The table gives densities of states near the Fermi level of 10 crystals that contain nitrogen. These are calculated values, obtained with LDA (VWN) in FLEUR MaX-R8.1. The input structures had already been relaxed using r2SCAN. The mean atomic mass is not a calculated result. It follows from the formula.

```json
[
  {"crystal": "TaN", "structure": "WC type", "mean atomic mass (u)": 97.48, "DOS within 0.2 eV of the Fermi level (states/eV per atom)": 0.04},
  {"crystal": "ZrHf3C3N", "structure": "Pmmm", "mean atomic mass (u)": 84.59, "DOS within 0.2 eV of the Fermi level (states/eV per atom)": 0.19},
  {"crystal": "ZrHf3N4", "structure": "Imm2", "mean atomic mass (u)": 85.34, "DOS within 0.2 eV of the Fermi level (states/eV per atom)": 0.25},
  {"crystal": "HfTaCN", "structure": "R3m", "mean atomic mass (u)": 96.36, "DOS within 0.2 eV of the Fermi level (states/eV per atom)": 0.30},
  {"crystal": "Hf2CN", "structure": "Pnnm", "mean atomic mass (u)": 95.75, "DOS within 0.2 eV of the Fermi level (states/eV per atom)": 0.32},
  {"crystal": "Zr4HfN5", "structure": "I4/mmm", "mean atomic mass (u)": 61.34, "DOS within 0.2 eV of the Fermi level (states/eV per atom)": 0.33},
  {"crystal": "Nb2V2CN3", "structure": "Imm2", "mean atomic mass (u)": 42.72, "DOS within 0.2 eV of the Fermi level (states/eV per atom)": 0.51},
  {"crystal": "Nb2VCN2", "structure": "P-3m1", "mean atomic mass (u)": 46.13, "DOS within 0.2 eV of the Fermi level (states/eV per atom)": 0.61},
  {"crystal": "TaCrWN3", "structure": "P3m1", "mean atomic mass (u)": 76.47, "DOS within 0.2 eV of the Fermi level (states/eV per atom)": 0.62},
  {"crystal": "Mn2N", "structure": "P-31m", "mean atomic mass (u)": 41.29, "DOS within 0.2 eV of the Fermi level (states/eV per atom)": 0.88}
]
```

The density of states near the Fermi level ranges from 0.04 states/eV per atom for TaN to 0.88 states/eV per atom for Mn2N. The trend is negative. Crystals whose mean atomic mass is higher usually show a lower density of states near the Fermi level. An exception: HfTaCN has a higher mean atomic mass than ZrHf3C3N (96.36 u, 84.59 u), but a higher density of states near the Fermi level (0.30 states/eV per atom, 0.19 states/eV per atom). Grouped by whether they contain hafnium: mean density of states near the Fermi level is 0.28 states/eV per atom for the 5 that do and 0.53 states/eV per atom for those that do not.